Band gap, formation energy and mean nearest-neighbour distance of crystals of space group P-3m1

The band gap, formation energy and mean nearest-neighbour distance given here for 13 crystals of space group P-3m1 were obtained by calculation, using WC as implemented in Quantum ESPRESSO. The column with the mean atomic mass is derived from the formula of each crystal rather than calculated.

```
crystal    band gap (eV)  formation energy (eV/atom)  mean nearest-neighbour distance (Å)  mean atomic mass (u)
In3Ni2               0.0                       -0.20                                 2.62                 92.37
AlGaCu2O4            1.3                       -1.72                                 1.88                 35.97
Mg2CdSb2             0.0                       -0.20                                 2.89                 80.91
YAl2Si2              0.0                       -0.41                                 2.59                 39.81
CaAl2Si2             0.0                       -0.32                                 2.61                 30.04
CaMg2Sb2             0.7                       -0.74                                 2.92                 66.44
AlInCu2O4            0.7                       -1.54                                 1.89                 41.61
InCu2Ag              0.0                        0.19                                 2.68                 87.45
LaScF6               5.4                       -3.95                                 2.20                 37.23
NiCu2Ag              0.0                        0.14                                 2.51                 73.41
AlCu2Ag              0.0                       -0.01                                 2.58                 65.49
CaMg2Bi2             0.5                       -0.59                                 2.99                101.33
LuScF6               6.2                       -4.04                                 2.12                 41.74
```

Of all crystals in the table, CaMg2Bi2 has the largest mean nearest-neighbour distance (2.99 Å) and AlGaCu2O4 the smallest (1.88 Å). As a general tendency, the mean nearest-neighbour distance is larger where the mean atomic mass is higher. Compare LuScF6 with CaAl2Si2. Although LuScF6 has the higher mean atomic mass (41.74 u, against 30.04 u for CaAl2Si2), its mean nearest-neighbour distance of 2.12 Å is smaller than the 2.61 Å of CaAl2Si2.

As a rule, WC gives band gaps that lie below the measured ones.